### Crystals with the rock-salt structure compared by lattice parameter a, density of states near the Fermi level, maximum zone-centre phonon frequency without LO shift and density

Here we look at 9 crystals with the rock-salt structure. For each one, the lattice parameter a, density of states near the Fermi level, maximum zone-centre phonon frequency without LO shift and density were computed with optB88-vdW, using CP2K, and the results are collected in the table.

| crystal | a (Å) | DOS within 0.2 eV of the Fermi level (states/eV per atom) | max. phonon at Γ, no LO shift (cm⁻¹) | density (g/cm³) |
|---|---|---|---|---|
| TaSi | 5.16 | 0.6 | 346.4 | 10.11 |
| ScBi | 6.05 | 0.2 | 176.6 | 7.63 |
| MoN | 4.35 | 0.9 | 95.4 | 8.88 |
| PdTe | 5.67 | 0.7 | 133.4 | 8.53 |
| TaB | 4.59 | 0.2 | 571.3 | 13.14 |
| AlSb | 5.83 | 0.6 | 125.1 | 4.98 |
| TaC | 4.47 | 0.3 | 540.4 | 14.37 |
| LaBi | 6.68 | 0.2 | 105.6 | 7.76 |
| YBi | 6.34 | 0.1 | 134.8 | 7.76 |

Start by finding the ends of the range. LaBi has the largest lattice parameter a in the table, 6.68 Å, and MoN has the smallest lattice parameter a, 4.35 Å. There is a tendency here, though not a strict law. A larger lattice parameter a generally goes with a lower density. The trend breaks for LaBi and AlSb: LaBi has a larger lattice parameter a (6.68 Å, against 5.83 Å for AlSb), but the density of LaBi is higher, at 7.76 g/cm³ against 4.98 g/cm³. The 3 crystals that contain bismuth have a mean lattice parameter a of 6.36 Å. For the others the mean is 5.01 Å.